Films that contain nitrogen compared by electron affinity, minimum direct gap and ionisation energy

This table holds calculated values of electron affinity, minimum direct gap and ionisation energy for 9 films that contain nitrogen. The calculations used r2SCAN+rVV10 and were run in VASP. Structures used here come from earlier relaxations with PBE.

| crystal | crystal structure | film | electron affinity (eV) | minimum direct gap (eV) | ionisation energy (eV) |
|---|---|---|---|---|---|
| InN(110) | zinc blende | 14.3 Å | 4.991 | 0.40 | 5.4 |
| YScN2(110) | P4/mmm | 7.1 Å | 2.819 | 0.54 | 3.4 |
| Y2Sc2InN5(110) | I4/mmm | 4.7 Å | 2.831 | 0.61 | 3.4 |
| LuN(110) | rock salt | 10.1 Å | 2.276 | 0.99 | 3.3 |
| Si15Sb2N18(0001) | – | 7 Å, Sb at the surface | 3.743 | 1.77 | 5.4 |
| MgZrN2(11-20) | R-3m | 6.4 Å | 2.165 | 2.06 | 4.2 |
| AlGa2N3(11-20) | P3m1 | 9.5 Å | 3.852 | 2.15 | 5.9 |
| Si3N4(0001) | – | 7 Å, N at the surface | 3.762 | 2.25 | 6.0 |
| GaAlN2(11-20) | P3m1 | 6.3 Å | 3.558 | 2.54 | 6.1 |

The minimum direct gap spans from 0.40 eV for InN(110) to 2.54 eV for GaAlN2(11-20). The minimum direct gap and the ionisation energy tend to move together. Where the minimum direct gap is larger, the ionisation energy is mostly higher too. Compare LuN(110) and InN(110): the minimum direct gap is 0.99 eV for LuN(110) and 0.40 eV for InN(110), while the ionisation energy is 3.3 eV and 5.4 eV. Against the tendency, the ionisation energy of LuN(110) is lower.